## Calculated density, formation energy, volume per atom and minimum direct gap of crystals that contain titanium

The table lists the density, formation energy, volume per atom and minimum direct gap of 8 crystals that contain titanium, calculated with rev-vdW-DF2 in Quantum ESPRESSO.

```
crystal     structure  density (g/cm³)  formation energy (eV/atom)  volume per atom (Å³)  minimum direct gap (eV)
TiPtS4           P2/m            5.414                       -0.90                 18.97                     0.49
TiPtSe2S2          Cm            6.347                       -0.83                 20.28                     0.63
TiPbSeC           R3m            5.845                        0.07                 24.58                     0.79
TiSn3Se5S3       P3m1            5.119                       -0.59                 24.19                     0.37
TiAsI            P3m1            5.450                       -0.75                 25.36                     0.76
Hf3TiS8          P2/m            5.428                       -1.67                 21.41                     0.70
TiSn2Se3S3       P3m1            4.904                       -0.67                 23.27                     0.33
Hf4TiSnS12        P-1            5.327                       -1.44                 21.91                     0.32
```

A larger minimum direct gap is mostly accompanied by a higher density in this table. Although the minimum direct gap of TiAsI (0.76 eV) is larger than that of TiPtSe2S2 (0.63 eV), the density of TiAsI (5.450 g/cm³) is lower than that of TiPtSe2S2 (6.347 g/cm³). Grouping the table by whether the crystals contain tin gives a mean minimum direct gap of 0.34 eV for those 3 crystals and 0.67 eV for the others. The largest minimum direct gap in the table is found for TiPbSeC, with 0.79 eV. The smallest minimum direct gap is that of Hf4TiSnS12, with 0.32 eV.